**Comparing minimum optical phonon frequency and c-axis lattice thermal conductivity at 300 K among crystals that contain aluminium**

For 10 crystals that contain aluminium, the minimum optical phonon frequency and c-axis lattice thermal conductivity at 300 K were computed with r2SCAN. The program used was the unnamed code. The table summarises the results. We should point out that the mean atomic mass is simply obtained from the formula and was not calculated.

```
crystal              min. optical phonon at Γ (cm⁻¹)  mean atomic mass (u)  c-axis lattice thermal conductivity at 300 K (W/(m K))
AlIn5Sb3As3 (P3m1)                                25                  99.3                                                     6.5
Al3Ga3Sb5As (P3m1)                                31                  81.2                                                    16.3
Al2In4As5P (P3m1)                                 32                  76.6                                                    12.6
Al2Ga4Sb3As3 (P3m1)                               33                  76.9                                                    15.5
Al2GaInSb4 (P3m1)                                 33                  90.7                                                    11.2
AlGa4Sb5 (R3m)                                    35                  91.5                                                    26.9
AlGaIn2P4 (R3m)                                   49                  56.3                                                    27.3
Al2Se3 (I4_1md)                                   54                  58.2                                                     3.6
Al2In3N5 (R3m)                                    58                  46.8                                                    22.5
Al2S3 (I4_1md)                                    93                  30.0                                                     7.6
```

There is a general tendency for the mean atomic mass to be lower where the minimum optical phonon frequency is higher. Not every crystal fits this picture. For AlGa4Sb5 the minimum optical phonon frequency is 35 cm⁻¹, which is higher than the 32 cm⁻¹ of Al2In4As5P, but for Al2In4As5P the mean atomic mass is 76.6 u, and that of AlGa4Sb5, 91.5 u, is higher. Of the crystals in the table, Al2S3 has the highest minimum optical phonon frequency, 93 cm⁻¹, and AlIn5Sb3As3 has the lowest, 25 cm⁻¹.